The density of states near the Fermi level and work function of films that contain titanium

SIESTA 5.4.2 was used to compute the density of states near the Fermi level and work function of 10 films that contain titanium with WC. The table collects the results. The crystal structures were relaxed beforehand with a different method, PBE.

| crystal | crystal structure | film | DOS within 0.2 eV of the Fermi level (states/eV per atom) | work function (eV) |
|---|---|---|---|---|
| Ti2N(100) | rutile | 9.9 Å | 1.073 | 2.49 |
| TiSi(010) | Cmmm | 12.6 Å | 0.678 | 3.42 |
| HfTiSi2(010) | P2_1/m | 7.4 Å | 0.599 | 3.58 |
| TiNbO4(010) | Cmmm | 10.2 Å | 0.586 | 4.31 |
| TiTaSi4(110) | F222 | 8.3 Å | 0.551 | 4.03 |
| TiTa2Si6(001) | C222 | 19.8 Å | 0.501 | 4.04 |
| Ti3CN2(001) | Immm | 9.1 Å | 0.494 | 2.77 |
| TiNbCN(110) | P4/mmm | 8.8 Å | 0.399 | 3.34 |
| TiN(110) | rock salt | 9.0 Å | 0.385 | 2.93 |
| Hf2TiCN2(010) | Imm2 | 9.0 Å | 0.263 | 2.72 |

Does the work function follow the density of states near the Fermi level here? Not in any clear way. At the top for work function stands TiNbO4(010), with 4.31 eV. At the bottom stands Ti2N(100), with 2.49 eV. Similar density of states near the Fermi level does not mean similar work function. TiTa2Si6(001) and Ti3CN2(001) show this, with a density of states near the Fermi level of 0.501 states/eV per atom and 0.494 states/eV per atom but a work function of 4.04 eV and 2.77 eV.